This brief collects calculated values of lattice parameter c and mean nearest-neighbour distance for 6 crystals of space group P4/nmm that contain nitrogen. All calculations were done with PBEsol in ABINIT 10.8.3.

```
crystal  c (Å)  mean nearest-neighbour distance (Å)
TaNbN    7.918                               2.1991
TaMoN    7.752                               2.1691
TaVN     7.343                               2.1005
LaNiBN   7.357                               1.8802
CaNiBN   7.564                               1.8255
AlNiBN   6.512                               1.6783
```

The mean nearest-neighbour distance is largest for TaNbN and smallest for AlNiBN, with values of 2.1991 Å and 1.6783 Å. As a rule, the lattice parameter c is larger where the mean nearest-neighbour distance is larger, though the trend is not strict. For TaVN and CaNiBN, the relation is reversed. The mean nearest-neighbour distance of TaVN is larger (2.1005 Å against 1.8255 Å), but its lattice parameter c is smaller (7.343 Å against 7.564 Å).

Not all of these crystals have necessarily been made. Calculations like these cannot tell, and some exist only on paper.